For 8 films with (10-11) faces we collect here the surface energy, electron affinity and minimum direct gap, obtained from calculations with PBEsol in the unnamed code.

```json
[
  {"crystal": "Ag6TeO6(10-11)", "crystal structure": "R-3", "film": "10.0 Å", "surface energy (J/m²)": 0.383, "electron affinity (eV)": 5.3, "minimum direct gap (eV)": 0.4},
  {"crystal": "TiO2(10-11)", "crystal structure": "P6_222", "film": "3.9 Å", "surface energy (J/m²)": 0.544, "electron affinity (eV)": 4.7, "minimum direct gap (eV)": 2.7},
  {"crystal": "SrMg2As2(10-11)", "crystal structure": "P-3m1", "film": "10.1 Å", "surface energy (J/m²)": 0.557, "electron affinity (eV)": 2.5, "minimum direct gap (eV)": 1.5},
  {"crystal": "Hf2CN4(10-11)", "crystal structure": "P-3m1", "film": "8.5 Å", "surface energy (J/m²)": 0.973, "electron affinity (eV)": 2.8, "minimum direct gap (eV)": 2.8},
  {"crystal": "MgZn2N2(10-11)", "crystal structure": "P-3m1", "film": "10.2 Å", "surface energy (J/m²)": 1.070, "electron affinity (eV)": 3.6, "minimum direct gap (eV)": 0.3},
  {"crystal": "TiZnO3(10-11)", "crystal structure": "R-3", "film": "16.7 Å", "surface energy (J/m²)": 1.157, "electron affinity (eV)": 3.9, "minimum direct gap (eV)": 2.9},
  {"crystal": "MgGeO3(10-11)", "crystal structure": "R-3", "film": "4.1 Å", "surface energy (J/m²)": 1.204, "electron affinity (eV)": 2.6, "minimum direct gap (eV)": 3.0},
  {"crystal": "Ca2SF2(10-11)", "crystal structure": "P-3m1", "film": "9.0 Å", "surface energy (J/m²)": 1.247, "electron affinity (eV)": 1.2, "minimum direct gap (eV)": 1.1}
]
```

As a rule, crystals with a higher surface energy tend to have a smaller electron affinity, though the tendency is not strict. A counterexample is provided by TiZnO3(10-11) and SrMg2As2(10-11). With a surface energy of 1.157 J/m², TiZnO3(10-11) lies above SrMg2As2(10-11) at 0.557 J/m², but its electron affinity, at 3.9 eV, is larger than the 2.5 eV found for SrMg2As2(10-11).